Here we compare 13 crystals that contain beryllium in terms of their shear modulus and bulk modulus. The values were computed with SevenNet-0+D3(BJ), using SevenNet 0.13.0. The mean atomic mass column needs no calculation, since it is fixed by the formula of each crystal.

<table>
<tr><th>crystal</th><th>structure</th><th>shear modulus (GPa)</th><th>mean atomic mass (u)</th><th>bulk modulus (GPa)</th></tr>
<tr><td>BeO</td><td>zinc blende</td><td>143.64</td><td>13</td><td>232.1</td></tr>
<tr><td>ZnBe5O6</td><td>Cm</td><td>106.79</td><td>17</td><td>196.5</td></tr>
<tr><td>Be2SiSnN4</td><td>Ama2</td><td>108.92</td><td>28</td><td>192.4</td></tr>
<tr><td>Be2SiSnN4</td><td>Aem2</td><td>107.30</td><td>28</td><td>190.4</td></tr>
<tr><td>ZnBe2Cd3O6</td><td>P1</td><td>35.34</td><td>43</td><td>121.6</td></tr>
<tr><td>Be4CdSe5</td><td>I-4m2</td><td>25.66</td><td>54</td><td>67.0</td></tr>
<tr><td>Be2HgSeS2</td><td>Imm2</td><td>29.87</td><td>60</td><td>62.9</td></tr>
<tr><td>ZnBe2Cd3Se6</td><td>P1</td><td>19.62</td><td>75</td><td>59.2</td></tr>
<tr><td>Zn2BeCdTe2Se2</td><td>Cmm2</td><td>15.89</td><td>83</td><td>55.7</td></tr>
<tr><td>ZnBeCdTe3</td><td>P3m1</td><td>12.02</td><td>95</td><td>46.7</td></tr>
<tr><td>BeBr2</td><td>Ibam</td><td>10.07</td><td>56</td><td>16.8</td></tr>
<tr><td>BeBrCl</td><td>Ima2</td><td>7.19</td><td>41</td><td>10.8</td></tr>
<tr><td>BeCl2</td><td>Ibam</td><td>6.79</td><td>27</td><td>9.7</td></tr>
</table>

There is a general tendency for the shear modulus to be higher where the bulk modulus is higher. One exception is ZnBe5O6: its bulk modulus of 196.5 GPa is higher than that of Be2SiSnN4 (Ama2) (192.4 GPa), but its shear modulus, 106.79 GPa, is lower than the 108.92 GPa of Be2SiSnN4 (Ama2). If we separate out the 3 crystals that contain oxygen, their mean bulk modulus comes to 183.4 GPa, while the rest average 71.2 GPa. The bulk modulus is highest for BeO (232.1 GPa) and lowest for BeCl2 (9.7 GPa).